The table lists maximum zone-centre phonon frequency without LO shift and volume per atom for 9 crystals of space group P3m1. We compute all values with PBEsol in the unnamed plane-wave code.

| crystal | max. phonon at Γ, no LO shift (cm⁻¹) | volume per atom (Å³) |
|---|---|---|
| Al4PN3 | 744.3 | 12.5 |
| Al5GaAs3N3 | 704.8 | 15.9 |
| Si7Pb5 | 445.9 | 27.3 |
| AgRh2Ru | 259.6 | 14.2 |
| Zn2CdO3 | 558.7 | 13.1 |
| CuAgSn3 | 152.3 | 22.2 |
| SnC7 | 1208.8 | 7.8 |
| Al3CoAg | 372.9 | 15.1 |
| HfNbV2N4 | 689.7 | 9.7 |

The volume per atom and the maximum zone-centre phonon frequency without LO shift tend to move in opposite directions: a larger volume per atom usually comes with a lower maximum zone-centre phonon frequency without LO shift. Al5GaAs3N3 and AgRh2Ru do not fit the tendency. With the larger volume per atom (15.9 Å³ against 14.2 Å³), Al5GaAs3N3 still has the higher maximum zone-centre phonon frequency without LO shift (704.8 cm⁻¹ against 259.6 cm⁻¹).